Results for crystals that contain antimony: effective electron mass and volume per atom

The values in the table come from mBEEF calculations in VASP and give the effective electron mass and volume per atom of 7 crystals that contain antimony.

| crystal | electron mass (mₑ) | volume per atom (Å³) |
|---|---|---|
| InSbF6 (R-3) | 0.86 | 16.97 |
| Al2GaSbP2 (Imm2) | 0.21 | 23.05 |
| ZnAlSbS (R3m) | 0.19 | 24.86 |
| MgZnSi2Sb2As2 (C2) | 0.18 | 25.49 |
| CdSiSbAs (I2_12_12_1) | 0.06 | 26.91 |
| ZnGeSbP (I2_12_12_1) | 0.05 | 24.03 |
| CdSiSb2 (I-42d) | 0.04 | 30.01 |

In most cases, a crystal with a larger volume per atom has a smaller effective electron mass. The tendency does not hold for MgZnSi2Sb2As2 and ZnGeSbP. With 25.49 Å³ against 24.03 Å³, MgZnSi2Sb2As2 has the larger volume per atom, yet its effective electron mass is larger: 0.18 mₑ against 0.05 mₑ. The effective electron mass is largest for InSbF6, at 0.86 mₑ, and smallest for CdSiSb2, at 0.04 mₑ.